### Minimum direct gap and electron affinity of films that contain tellurium

Listed below are 15 films that contain tellurium together with their minimum direct gap and electron affinity, each obtained from a PBE calculation in GPAW 26.7.0.

| crystal | crystal structure | film | minimum direct gap (eV) | electron affinity (eV) |
|---|---|---|---|---|
| HfReTe2S2(110) | Imm2 | 10.5 Å | 0.18 | 4.4 |
| CaGa2GeTe(11-20) | P6_3mc | 8.5 Å | 0.29 | 3.7 |
| HgTe(110) | – | 14 Å, Te at the surface | 0.31 | 4.6 |
| Ti2SiTe6(010) | C2/m | 7.3 Å | 0.45 | 4.8 |
| InCuTe2(110) | I-42d | 8.9 Å | 0.71 | 4.0 |
| Ga2Te3(010) | Cc | 19.3 Å | 0.96 | 4.3 |
| As2Te2S(010) | C2/m | 3.9 Å | 1.00 | 4.2 |
| Pb3Te2Se(11-20) | P-3m1 | 9.1 Å | 1.01 | 3.8 |
| BaTe(110) | rock salt | 17.5 Å | 1.33 | 2.6 |
| NaAuTe(11-20) | P6_3/mmc | 7.1 Å | 1.43 | 3.6 |
| Zn4TeSe2S(11-20) | P3m1 | 10.2 Å | 1.59 | 3.8 |
| MgZn2CdTe4(010) | Cm | 11.2 Å | 1.65 | 3.7 |
| CdTe(11-20) | wurtzite | 7.0 Å | 1.75 | 3.7 |
| Na2Te(110) | antifluorite | 7.8 Å | 2.03 | 2.7 |
| K2Te(111) | antifluorite | 4.8 Å | 2.09 | 1.5 |

Of the crystals listed, Ti2SiTe6(010) has the largest electron affinity, at 4.8 eV, and K2Te(111) the smallest electron affinity, at 1.5 eV. The electron affinity and the minimum direct gap broadly move in opposite directions: entries whose electron affinity is larger mostly have a minimum direct gap that is smaller. One departure from the trend involves As2Te2S(010) and CaGa2GeTe(11-20). The electron affinity is 4.2 eV for As2Te2S(010) and 3.7 eV for CaGa2GeTe(11-20), whereas the minimum direct gap is 1.00 eV and 0.29 eV respectively, so the minimum direct gap of As2Te2S(010) is larger despite its larger electron affinity.